Elemental crystals, calculated Debye temperature, volume per atom, bulk modulus and density

Calculations with optB88-vdW in SIESTA were carried out for 12 elemental crystals. The table lists the resulting Debye temperature, volume per atom, bulk modulus and density.

```json
[
  {"crystal": "La (fcc)", "elastic Debye temperature (K)": 154.9, "volume per atom (Å³)": 35.874, "bulk modulus (GPa)": 29.05, "density (g/cm³)": 6.430},
  {"crystal": "Pm (fcc)", "elastic Debye temperature (K)": 176.8, "volume per atom (Å³)": 33.087, "bulk modulus (GPa)": 42.90, "density (g/cm³)": 7.273},
  {"crystal": "Te (P3_121)", "elastic Debye temperature (K)": 205.1, "volume per atom (Å³)": 34.288, "bulk modulus (GPa)": 45.25, "density (g/cm³)": 6.179},
  {"crystal": "Te (Pm-3m)", "elastic Debye temperature (K)": 153.5, "volume per atom (Å³)": 33.603, "bulk modulus (GPa)": 54.30, "density (g/cm³)": 6.306},
  {"crystal": "Al (fcc)", "elastic Debye temperature (K)": 362.4, "volume per atom (Å³)": 16.885, "bulk modulus (GPa)": 64.75, "density (g/cm³)": 2.654},
  {"crystal": "Ag (hcp)", "elastic Debye temperature (K)": 211.1, "volume per atom (Å³)": 17.872, "bulk modulus (GPa)": 93.65, "density (g/cm³)": 10.022},
  {"crystal": "Cu (hcp)", "elastic Debye temperature (K)": 347.5, "volume per atom (Å³)": 11.816, "bulk modulus (GPa)": 151.51, "density (g/cm³)": 8.931},
  {"crystal": "Ni (fcc)", "elastic Debye temperature (K)": 492.0, "volume per atom (Å³)": 10.750, "bulk modulus (GPa)": 225.77, "density (g/cm³)": 9.066},
  {"crystal": "Pt (fcc)", "elastic Debye temperature (K)": 201.8, "volume per atom (Å³)": 15.775, "bulk modulus (GPa)": 241.07, "density (g/cm³)": 20.535},
  {"crystal": "Ru (fcc)", "elastic Debye temperature (K)": 533.4, "volume per atom (Å³)": 13.964, "bulk modulus (GPa)": 304.32, "density (g/cm³)": 12.019},
  {"crystal": "Ir (fcc)", "elastic Debye temperature (K)": 405.3, "volume per atom (Å³)": 14.673, "bulk modulus (GPa)": 330.90, "density (g/cm³)": 21.753},
  {"crystal": "C (diamond)", "elastic Debye temperature (K)": 2182.8, "volume per atom (Å³)": 5.851, "bulk modulus (GPa)": 412.58, "density (g/cm³)": 3.409}
]
```

In most cases, the crystals with the larger volume per atom showed the lower Debye temperature. The trend did not hold for Te (P3_121) compared with Pm. Although Te (P3_121) had the larger volume per atom (34.288 Å³ versus 33.087 Å³), its Debye temperature (205.1 K) was higher than that of Pm (176.8 K). The Debye temperature ranged from 153.5 K for Te (Pm-3m) to 2182.8 K for C.